For 7 crystals of four elements, the formation energy, mean nearest-neighbour distance and density were calculated with PBE using VASP 6.6.1, and the results are collected in the table below. The mean atomic mass is derived from the formula alone and is included for reference.

```
crystal      structure  formation energy (eV/atom)  mean nearest-neighbour distance (Å)  density (g/cm³)  mean atomic mass (u)
ZrTiGe2O8         Immm                      -2.376                                 1.95            5.247                    34
Li3Mg2In2Ni      P-4m2                      -0.244                                 2.78            4.284                    45
Cd7Te4Se2S          Cm                      -0.515                                 2.71            5.389                   106
BaCu2B2O6       I4/mcm                      -1.916                                 1.62            4.039                    35
Mg2Zn2CdO5         R3m                      -1.799                                 2.01            4.691                    37
YAl3Ga2N6         Pmm2                      -0.736                                 2.05            5.385                    33
Fe3Co3AsP2          Pm                      -0.398                                 2.25            7.814                    53
```

- The formation energy and the mean nearest-neighbour distance broadly move together: crystals with a higher formation energy mostly show a larger mean nearest-neighbour distance.
- For BaCu2B2O6 and ZrTiGe2O8 the pattern is reversed: BaCu2B2O6 has the higher formation energy (-1.916 eV/atom vs -2.376 eV/atom) but the smaller mean nearest-neighbour distance (1.62 Å vs 1.95 Å).
- Of the crystals listed, Li3Mg2In2Ni has the largest mean nearest-neighbour distance (2.78 Å) and BaCu2B2O6 the smallest (1.62 Å).